## Formation energy and volume per atom in a set of crystals of space group C222

Calculations with PBE, run in VASP 6.6.1, provide the formation energy and volume per atom of the 10 crystals of space group C222 listed below. Unlike the other columns, the mean atomic mass is determined by the formula alone and was not calculated.

```
crystal     formation energy (eV/atom)  volume per atom (Å³)  mean atomic mass (u)
ZrHfNb2O8                        -2.96                  13.9                 48.63
HfTi2SnS8                        -0.95                  23.7                 54.12
ZrTaNb2Si8                       -0.51                  15.2                 56.89
Hf3TiSi8                         -0.51                  15.7                 67.33
Al8Cu3Ir                         -0.29                  15.2                 49.89
Ta2NbGe6                         -0.26                  16.4                 98.95
Zr8FeCo3                         -0.24                  18.6                 80.20
CuAgSn8                           0.03                  25.6                112.11
MnCo2NiC2                         0.27                   9.4                 42.59
SiSn                              0.31                  22.0                 73.40
```

At the upper end of the range of volumes per atom stands CuAgSn8 with 25.6 Å³, and at the lower end MnCo2NiC2 with 9.4 Å³. As a rule, those crystals whose volume per atom is larger also have a mean atomic mass that is higher.

An exception is HfTi2SnS8 compared with Ta2NbGe6. Its volume per atom is larger: 23.7 Å³ versus 16.4 Å³. Its mean atomic mass is lower: 54.12 u versus 98.95 u. The 3 crystals that contain tin have a mean volume per atom of 23.8 Å³, compared with 14.9 Å³ for the others.